### Films that contain arsenic: computed minimum direct gap and ionisation energy

The following minimum direct gap and ionisation energy of 10 films that contain arsenic were calculated with GPAW at the MS2 level. Before these calculations, all structures had been relaxed with PBE.

| crystal | crystal structure | film | minimum direct gap (eV) | ionisation energy (eV) |
|---|---|---|---|---|
| Al4GaAs2P3(100) | Imm2 | 7.9 Å | 1.69 | 5.82 |
| GaAs(110) | zinc blende | 8.2 Å | 1.42 | 5.17 |
| Al2GaAs2P(010) | Cm | 4.0 Å | 2.38 | 5.89 |
| AlGa3As2P2(010) | Cm | 8.0 Å | 1.76 | 5.51 |
| Ga3SbAs2(100) | I-4m2 | 6.3 Å | 0.59 | 4.88 |
| Ga2AsP(100) | Pmn2_1 | 7.9 Å | 2.03 | 5.57 |
| Ga4As3P(010) | Cm | 4.0 Å | 2.04 | 5.52 |
| GaInSbAs(11-20) | P3m1 | 6.6 Å | 1.21 | 5.18 |
| AlAs(11-20) | wurtzite | 4.0 Å | 2.44 | 5.93 |
| CaGa2As2(11-20) | R-3m | 4.0 Å | 1.35 | 4.21 |

- Among these crystals, the largest minimum direct gap belongs to AlAs(11-20) and the smallest minimum direct gap to Ga3SbAs2(100).
- Where the minimum direct gap is larger, the ionisation energy is mostly higher too.
- Compare Ga4As3P(010) with Al4GaAs2P3(100): the minimum direct gap is 2.04 eV against 1.69 eV, while the ionisation energy is 5.52 eV against 5.82 eV, so the ionisation energy of Ga4As3P(010) is lower despite its larger minimum direct gap.
- For the 4 crystals that contain aluminium, the mean minimum direct gap comes to 2.07 eV, while the other crystals give 1.44 eV.